## The gap between filled and empty levels and maximum atomic spin moment of point defects in crystals that contain aluminium

Here are 7 point defects in crystals that contain aluminium with their gap between filled and empty levels and maximum atomic spin moment. Every value comes from a PBE calculation run in SIESTA.

| crystal | crystal structure | defect | gap between filled and empty levels (eV) | max. spin moment of an atom (μB) |
|---|---|---|---|---|
| LuAlO3 | R3m | Sn-doped, cell of 35 atoms | 0.000 | 0.3 |
| AlBAs2 | P-4m2 | As vacancy, cell of 31 atoms | 0.000 | 0.3 |
| TaAlN2O | Cc | W-doped, cell of 30 atoms | 0.472 | 0.5 |
| Al5GaAsP5 | Pmm2 | P-on-Al antisite (next to 1 As and 3 P), cell of 24 atoms | 0.000 | 0.0 |
| Al2GaInN4 | Pm | 6.25% C | 0.020 | 0.5 |
| ScAlO3 | R3c | 12.5% Pb | 0.210 | 0.2 |
| TaNbAl2O8 | Cm | F-doped, cell of 36 atoms | 0.508 | 0.7 |

Split the table in two. The 4 crystals that contain oxygen average 0.297 eV in gap between filled and empty levels, the others 0.007 eV. Here maximum atomic spin moment and gap between filled and empty levels go hand in hand. Where the maximum atomic spin moment is larger, the gap between filled and empty levels is usually larger too. The trend does not hold for Sn-doped LuAlO3 and ScAlO3 with 12.5% Pb. With 0.3 μB against 0.2 μB, Sn-doped LuAlO3 is the one whose maximum atomic spin moment is larger, but its gap between filled and empty levels is smaller (0.000 eV against 0.210 eV).